The table below lists the band gap and ionisation energy of 12 films with (11-20) faces that contain oxygen, all of which were calculated with r2SCAN in VASP. The geometries entering these calculations come from an earlier relaxation with PBE.

```
crystal           crystal structure    film  band gap (eV)  ionisation energy (eV)
LiBiO3(11-20)                  R-3c   8.2 Å          0.395                   7.581
PbSbAsO6(11-20)                P312   7.8 Å          2.906                   7.565
Li2NbBiO6(11-20)                R-3  10.5 Å          1.062                   7.449
LiTaO3(11-20)                   R3c   7.8 Å          3.451                   7.329
PbSb2O6(11-20)                P-31m   5.4 Å          2.976                   7.255
Al2O3(11-20)                    R3m  10.6 Å          3.956                   7.019
BaMgC2O6(11-20)                R-3m   5.1 Å          4.623                   6.731
KCaCO3F(11-20)                P-6m2  10.3 Å          4.661                   6.025
Y2Te2O(11-20)                 P-6m2   6.0 Å          1.017                   4.460
LaLuO3(11-20)                  P3m1   7.5 Å          3.350                   4.365
La2SO2(11-20)                 P-3m1  10.2 Å          2.843                   4.318
Rb2O(11-20)                    R-3m  10.7 Å          0.574                   2.145
```

The largest band gap in the table belongs to KCaCO3F(11-20) (4.661 eV), and the smallest to LiBiO3(11-20) (0.395 eV). Knowing the band gap of a crystal in this table tells us little about its ionisation energy.